Crystals that contain selenium compared by formation energy, volume per atom and density

We use SevenNet 0.13.0 to calculate, with SevenNet-0, the formation energy, volume per atom and density of 8 crystals that contain selenium. The table collects the results.

| crystal | structure | formation energy (eV/atom) | volume per atom (Å³) | density (g/cm³) |
|---|---|---|---|---|
| Mg4Se3S | Pm | -1.29 | 26.0 | 2.92 |
| Mg3Te2Se | Imm2 | -1.01 | 31.6 | 3.57 |
| MgCd2SeS2 | P3m1 | -0.86 | 26.4 | 4.11 |
| Zn4Se3S | Pm | -0.73 | 22.8 | 4.83 |
| NaPb2Se6I | Fm-3m | 0.20 | 29.2 | 5.90 |
| Cd2Pb3TeSe4 | Cm | -0.50 | 28.5 | 7.50 |
| CdNiAu3Se4 | P-43m | -0.05 | 25.9 | 7.69 |
| HfRuSe4 | P4/mmm | -0.54 | 20.8 | 7.93 |

Of all entries, NaPb2Se6I shows the highest formation energy (0.20 eV/atom), while Mg4Se3S shows the lowest formation energy (-1.29 eV/atom). The formation energy and the density mostly go up together in this table. NaPb2Se6I and HfRuSe4 break the tendency. The formation energy is higher for NaPb2Se6I (0.20 eV/atom, against -0.54 eV/atom), while the density is lower for NaPb2Se6I (5.90 g/cm³, against 7.93 g/cm³). The 3 crystals that contain magnesium have a mean formation energy of -1.05 eV/atom, while the others average -0.32 eV/atom. Calculations of this kind do not tell us whether all of these crystals can be made. Some of them exist only on paper.